Table of volume per atom, minimum optical phonon frequency and elastic constant C11 for crystals of space group R3m

Calculated volume per atom, minimum optical phonon frequency and elastic constant C11 of 11 crystals of space group R3m (SevenNet-0, SevenNet).

| crystal | volume per atom (Å³) | min. optical phonon at Γ (cm⁻¹) | C11 (GPa) |
|---|---|---|---|
| TiMoGe | 17.98 | 139.26 | 153 |
| MgZrNi2Sb2 | 19.17 | 80.07 | 146 |
| TiCrCo2Sb2 | 17.05 | 73.32 | 146 |
| Sr2ClF3 | 20.62 | 69.69 | 84 |
| Al5SbP2N2 | 17.37 | 46.79 | 98 |
| CoNi2RuSi8 | 13.68 | 41.69 | 178 |
| CaInAsSe | 32.92 | 37.60 | 49 |
| AlInBiSb | 35.24 | 37.45 | 55 |
| AlAuTeSe | 28.43 | 35.03 | 82 |
| AlGa2In2As5 | 26.06 | 30.66 | 83 |
| CdHgTeS | 31.41 | 29.46 | 49 |

On the whole, the volume per atom is smaller where the elastic constant C11 is higher. TiMoGe is an exception: its elastic constant C11 is higher than that of TiCrCo2Sb2 (153 GPa against 146 GPa), yet its volume per atom is larger (17.98 Å³ against 17.05 Å³).